For 8 point defects in crystals that contain carbon, the change in volume per atom and distance to the site's neighbours were calculated with PET-MAD-S 1.6 in UPET, and the results are collected in the following table.

```
crystal    crystal structure                     defect  change in volume (%)  mean distance to neighbours (Å)
WSiC2                   P3m1                    16.7% B                -2.424                            1.782
TiTaAlC                P-3m1                   12.5% Nb                 0.108                            2.158
WMo6C7                 P-6m2                    5.56% V                -0.545                            2.177
Ti2TaAlC2           P6_3/mmc                     25% Mg                 2.473                            2.221
TiMoCN                  P3m1  F-doped, cell of 32 atoms                 0.586                            2.316
ZrNbC2                  R-3m                     25% Sc                -0.489                            2.320
Si3Ge2C                I-4m2                   6.67% Al                 0.578                            2.364
BaHfCCl                  R3m                     25% Sr                -1.051                            2.808
```

When the entries are compared, no systematic connection is found between the distance to the site's neighbours and the change in volume per atom. The largest change in volume per atom in the table is found for Ti2TaAlC2 with 25% Mg (2.473 %), and the smallest change in volume per atom for WSiC2 with 16.7% B (-2.424 %). A mean change in volume per atom of 1.056 % is obtained for the 3 crystals that contain titanium, as compared with -0.786 % for the others.